# Formation energy, Young's modulus, volume per atom and Poisson's ratio of crystals that contain tellurium

For 8 crystals that contain tellurium, we compute the formation energy, Young's modulus, volume per atom and Poisson's ratio with PBEsol, using CP2K, and collect the results in the table below.

| crystal | formation energy (eV/atom) | Young's modulus (GPa) | volume per atom (Å³) | Poisson's ratio |
|---|---|---|---|---|
| Li2AlInTe4 (I-4) | -0.5997 | 29.2 | 31.5 | 0.32 |
| Cd4HgTe5 (R3m) | -0.4633 | 38.9 | 35.0 | 0.35 |
| AlGaAg2Te4 (I-4) | -0.2445 | 46.0 | 30.8 | 0.34 |
| SnPb3TeSe3 (Cm) | -0.4617 | 60.7 | 30.4 | 0.26 |
| PbTe (rock salt) | -0.4852 | 65.8 | 34.8 | 0.24 |
| SnPb4Te5 (I4/mmm) | -0.3684 | 67.2 | 34.2 | 0.24 |
| Pb4Te3Se (Pmmm) | -0.4934 | 69.0 | 33.6 | 0.25 |
| Ge6Te2Se3S (C2/m) | -0.2231 | 106.1 | 23.3 | 0.21 |

The Poisson's ratio ranges from 0.21 for Ge6Te2Se3S up to 0.35 for Cd4HgTe5. Most crystals follow one pattern here: the higher the Poisson's ratio, the lower the Young's modulus. Pb4Te3Se does not follow this trend. Its Poisson's ratio is higher than that of PbTe (0.25 against 0.24), but its Young's modulus is higher (69.0 GPa against 65.8 GPa).